Table 1 gives calculated values of density, density of states near the Fermi level and volume per atom for 12 crystals that contain iridium. The calculations used revTPSS and were run in VASP 6.6.1. The mean atomic mass is not a calculated result. It follows directly from the chemical formula.

| crystal | structure | density (g/cm³) | DOS within 0.2 eV of the Fermi level (states/eV per atom) | mean atomic mass (u) | volume per atom (Å³) |
|---|---|---|---|---|---|
| LaIrGe | I4_1md | 10.039 | 0.5 | 134.6 | 22.26 |
| LiGa2Ir | Heusler | 10.421 | 0.4 | 84.7 | 13.49 |
| LiIr | WC type | 12.541 | 0.6 | 99.6 | 13.18 |
| LaIr3Si2 | P6/mmm | 12.889 | 0.3 | 128.6 | 16.57 |
| AlIr | CsCl type | 13.621 | 0.3 | 109.6 | 13.36 |
| Pt2Ir2SiGe3 | Pm | 13.747 | 0.1 | 127.6 | 15.41 |
| PtIrSi | half-Heusler | 15.549 | 0.3 | 138.5 | 14.79 |
| IrRu4W | Amm2 | 15.677 | 0.8 | 130.1 | 13.78 |
| LaIr5 | P6/mmm | 17.375 | 1.3 | 183.3 | 17.52 |
| PtIr | CsCl type | 21.672 | 1.5 | 193.7 | 14.84 |
| PtIr | Cmmm | 21.713 | 1.2 | 193.7 | 14.81 |
| PtIr | R-3m | 22.142 | 1.3 | 193.7 | 14.52 |

Crystals with a higher mean atomic mass tend to have a higher density. A counterexample is found in LaIrGe and AlIr. With 134.6 u against 109.6 u, LaIrGe has the higher mean atomic mass. With 10.039 g/cm³ against 13.621 g/cm³, its density is still lower than that of AlIr.

LaIrGe is less dense than AlIr despite its heavier atoms. The explanation lies entirely in atomic volume. The volume per atom is 22.26 Å³ for LaIrGe and 13.36 Å³ for AlIr. PtIr (R-3m) shows the highest density in the table, with 22.142 g/cm³. LaIrGe lies at the other end, with 10.039 g/cm³.